**Calculated elastic constant C11, elastic constant C12, Young's modulus and density of crystals that contain nitrogen**

This table holds calculated elastic constant C11, elastic constant C12, Young's modulus and density for 8 crystals that contain nitrogen. The calculations used optB88-vdW as implemented in VASP.

| crystal | structure | C11 (GPa) | C12 (GPa) | Young's modulus (GPa) | density (g/cm³) |
|---|---|---|---|---|---|
| InN | rock salt | 259.72 | 112 | 244 | 8.2 |
| YN | rock salt | 332.98 | 82 | 300 | 5.8 |
| TiN | rock salt | 597.33 | 126 | 466 | 5.4 |
| ScN | rock salt | 411.49 | 105 | 385 | 4.3 |
| B4PN3 | P-43m | 569.28 | 132 | 598 | 3.3 |
| Al4PN3 | P-43m | 225.43 | 115 | 221 | 2.9 |
| AlN | P-6m2 | 414.65 | 262 | 130 | 2.8 |
| BN | P-6m2 | 890.53 | 198 | 236 | 2.3 |

Where the density is higher, the elastic constant C12 is usually lower. One case against the trend: for InN the density is 8.2 g/cm³ and the elastic constant C12 is 112 GPa, for YN the density is 5.8 g/cm³ and the elastic constant C12 is 82 GPa. The higher density here comes with the higher elastic constant C12. Range of the density: from 2.3 g/cm³ for BN to 8.2 g/cm³ for InN.